## Minimum optical phonon frequency and estimated Vickers hardness of crystals of four elements

What follows is a table of minimum optical phonon frequency and estimated Vickers hardness for 12 crystals of four elements, computed with PET-OMAD-S in UPET.

| crystal | structure | min. optical phonon at Γ (cm⁻¹) | estimated Vickers hardness (GPa) |
|---|---|---|---|
| Si3GeSnC3 | Cm | 114.39 | 14 |
| Al4GaIn2N7 | Imm2 | 78.50 | 13 |
| GaB2SbAs2 | P3m1 | 64.49 | 9 |
| AlGa3P3N | R3m | 109.08 | 8 |
| AlGa2As2N | I-4m2 | 72.88 | 6 |
| GaIn3AsN3 | Amm2 | 62.79 | 6 |
| Ga7SbAs5P | R3m | 31.38 | 5 |
| In5As2P2N | R3m | 30.64 | 4 |
| GaIn4SbAs4 | R3m | 29.68 | 4 |
| AlIn3Sb2P2 | Amm2 | 36.11 | 4 |
| Ga2In4Sb3As3 | Cm | 35.39 | 4 |
| AlIn4Sb4As | R3m | 28.05 | 4 |

Of all entries, Si3GeSnC3 shows the highest minimum optical phonon frequency, 114.39 cm⁻¹, and AlIn4Sb4As the lowest, 28.05 cm⁻¹. In general, a higher minimum optical phonon frequency comes with a higher estimated Vickers hardness in this table. An exception shows up with AlIn3Sb2P2, whose minimum optical phonon frequency of 36.11 cm⁻¹ is higher than that of Ga7SbAs5P (31.38 cm⁻¹). Its estimated Vickers hardness, 4 GPa, is nonetheless lower than the 5 GPa of Ga7SbAs5P. Mean minimum optical phonon frequency: 37.52 cm⁻¹ for the 6 crystals that contain antimony, 78.05 cm⁻¹ for all the others.